## Films with (11-20) faces: band gap and surface energy

The table below lists the band gap and surface energy of 11 films with (11-20) faces, all calculated with LDA in VASP.

```
crystal          crystal structure    film  band gap (eV)  surface energy (J/m²)
Ba2PCl(11-20)                 R-3m  11.4 Å          0.661                  0.711
La2NiSi3(11-20)              P-6m2   8.1 Å          0.000                  1.352
HfNbN2(11-20)                P-3m1   6.0 Å          0.000                  2.976
CoPt(11-20)                   R-3m   6.6 Å          0.000                  2.593
ZnPd(11-20)                   R-3m   4.2 Å          0.000                  1.726
Al4CuRu(11-20)                R-3m   6.1 Å          0.000                  1.610
GaAlSb2(11-20)                 R3m   8.6 Å          0.571                  0.667
YAlO3(11-20)                  P3m1   6.6 Å          3.263                  0.459
Al3CoAu(11-20)                P3m1   8.2 Å          0.000                  1.689
InN(11-20)                wurtzite   7.0 Å          0.494                  1.615
AlIr(11-20)                   R-3m   7.0 Å          0.000                  2.456
```

The surface energy and the band gap broadly move in opposite directions: where the surface energy is higher, the band gap is usually smaller. Among the departures from this tendency is InN(11-20). Its surface energy of 1.615 J/m² exceeds the 1.352 J/m² of La2NiSi3(11-20), whereas its band gap (0.494 eV) is larger than the 0.000 eV found for La2NiSi3(11-20). Of all entries, HfNbN2(11-20) shows the highest surface energy and YAlO3(11-20) the lowest.